**Crystals of space group P4/mmm that contain chlorine: band gap and formation energy**

We calculated the band gap and formation energy of 13 crystals of space group P4/mmm that contain chlorine with PBEsol in SIESTA, and the results are listed below. The mean atomic mass is included for reference and follows from the formula alone.

| crystal | band gap (eV) | mean atomic mass (u) | formation energy (eV/atom) |
|---|---|---|---|
| CsNaSn2Cl6 | 0.55 | 60.6 | −1.48 |
| Cs2CdPbCl6 | 1.05 | 79.8 | −1.76 |
| Cs2FeAgCl6 | 0.00 | 64.2 | −1.43 |
| CsRbSn2Cl6 | 0.53 | 66.8 | −1.62 |
| Cs2TlAgCl6 | 0.00 | 79.1 | −1.42 |
| Cs2Sn2IBr4Cl | 0.19 | 98.5 | −1.56 |
| K2CdPbCl6 | 0.87 | 61.1 | −1.63 |
| Rb2CdPbCl6 | 0.95 | 70.3 | −1.69 |
| Y2PCl3 | 0.00 | 52.5 | −1.96 |
| BaNa2NCl | 0.00 | 46.6 | −0.93 |
| CsKICl | 4.03 | 83.6 | −1.95 |
| Cs2InAgCl6 | 0.00 | 70.1 | −1.56 |
| TaClO2 | 1.01 | 62.1 | −2.33 |

On the whole, crystals with a larger band gap have a lower formation energy, though not every pair follows this. Not every crystal fits, though. CsNaSn2Cl6 has a larger band gap than Y2PCl3 (0.55 eV against 0.00 eV), yet a higher formation energy (−1.48 eV/atom against −1.96 eV/atom).